Below are the calculated density and lattice parameter a of 7 crystals of space group P-43m that contain selenium. The calculations used PBE as implemented in VASP.

| crystal | density (g/cm³) | a (Å) |
|---|---|---|
| Cd4Se3 | 5.765 | 5.83 |
| Zn4Se | 5.671 | 4.64 |
| SnSe4 | 5.373 | 5.12 |
| Be3CdSe4 | 4.679 | 5.45 |
| ZnBe3Se4 | 4.414 | 5.36 |
| As4Se | 4.270 | 5.28 |
| SeS4 | 2.502 | 5.16 |

- Among these crystals, Cd4Se3 has the largest lattice parameter a, 5.83 Å, and Zn4Se has the smallest, 4.64 Å.
- In this table, lattice parameter a and density show no clear relation to each other.
- With lattice parameters a of 5.12 Å and 5.16 Å, SnSe4 and SeS4 are almost alike in this respect, but the density is 5.373 g/cm³ for SnSe4 and 2.502 g/cm³ for SeS4.